Effective electron mass and minimum direct gap computed for a set of crystals that contain oxygen

This table gives computed effective electron mass and minimum direct gap for 17 crystals that contain oxygen. The calculations used PBE as implemented in CP2K. All structures had been relaxed with rev-vdW-DF2 before these calculations.

| crystal | structure | electron mass (mₑ) | minimum direct gap (eV) |
|---|---|---|---|
| Y2Ge2O5 | P-3m1 | 0.41 | 0.9 |
| CaSnO2 | P4mm | 0.37 | 1.8 |
| ZnCdGe2O4 | Cm | 0.38 | 2.0 |
| Ga2Ge2O5 | P-3m1 | 0.95 | 1.0 |
| WMoO6 | P2_1/m | 0.50 | 2.0 |
| MgSn5O6 | P4mm | 0.37 | 1.6 |
| CdPbO2 | P4mm | 0.65 | 1.7 |
| ZnGeO2 | P4mm | 0.84 | 2.2 |
| HgWSeO6 | P-42_1m | 1.11 | 2.3 |
| ZrSn2Pb3O9 | P4mm | 0.35 | 2.3 |
| CrMoO6 | P2_1/m | 1.65 | 1.6 |
| WMoO4 | P-6m2 | 0.63 | 1.3 |
| GeSnO2 | P4mm | 0.27 | 1.9 |
| ZrHf2Pb3O9 | P4mm | 0.31 | 2.6 |
| Lu2Ge2O5 | P-3m1 | 0.36 | 0.9 |
| GePbO2 | P4mm | 0.27 | 1.8 |
| BaSn3O4 | Cm | 0.51 | 0.9 |

Averaged over the 4 crystals that contain lead, the minimum direct gap is 2.1 eV. The other crystals give a mean of 1.6 eV. We find no clear trend between the effective electron mass and the minimum direct gap.